Crystals that contain boron compared by volume per atom, minimum direct gap and density

We take 11 crystals that contain boron and compare their volume per atom, minimum direct gap and density, calculated with PBEsol+D3(BJ) using GPAW.

| crystal | structure | volume per atom (Å³) | minimum direct gap (eV) | density (g/cm³) |
|---|---|---|---|---|
| AlBAs2 | R3m | 17.71 | 0.63 | 4.399 |
| Al2BP3 | P3m1 | 17.10 | 1.27 | 2.553 |
| AlBP2 | R3m | 15.48 | 1.52 | 2.675 |
| BSe | P-3m1 | 15.30 | 2.79 | 4.871 |
| B2SbAs | P-4m2 | 15.22 | 0.80 | 5.954 |
| BS | P-3m1 | 13.03 | 2.93 | 2.733 |
| B2AsP | P-4m2 | 12.29 | 1.21 | 4.309 |
| B6Sb | R-3m | 9.99 | 2.55 | 4.433 |
| B6As | R-3m | 9.00 | 2.66 | 3.683 |
| AlB3N4 | P-43m | 6.89 | 3.43 | 3.478 |
| BN | wurtzite | 5.81 | 8.27 | 3.544 |

The volume per atom spans from BN, at 5.81 Å³, to AlBAs2, at 17.71 Å³. As the volume per atom goes up, the minimum direct gap mostly goes down. BSe breaks this: its volume per atom is larger than that of B2AsP, 15.30 Å³ against 12.29 Å³, yet its minimum direct gap is larger, 2.79 eV against 1.21 eV.